## Calculated formation energy and bulk modulus of crystals of three elements

The following table gives formation energy and bulk modulus for 6 crystals of three elements. Each value is a calculated one. The method is MACE-MPA-0, and the program is MACE.

\begin{tabular}{lrrr}
\hline
crystal & structure & formation energy (eV/atom) & bulk modulus (GPa) \\
\hline
WMo3Si8 & Immm & -0.472 & 262.1 \\
Co3Cu2Pt3 & R3m & 0.003 & 200.2 \\
LiMgPt4 & P-6 & -0.525 & 154.2 \\
InAlN2 & P3m1 & -0.604 & 146.1 \\
Au10SnBi & C2 & 0.001 & 102.6 \\
InNiSn & I4/mmm & -0.096 & 69.4 \\
\hline
\end{tabular}

There is no clear trend between the formation energy and the bulk modulus among these crystals. WMo3Si8 has the highest bulk modulus in the table, 262.1 GPa. InNiSn has the lowest, 69.4 GPa.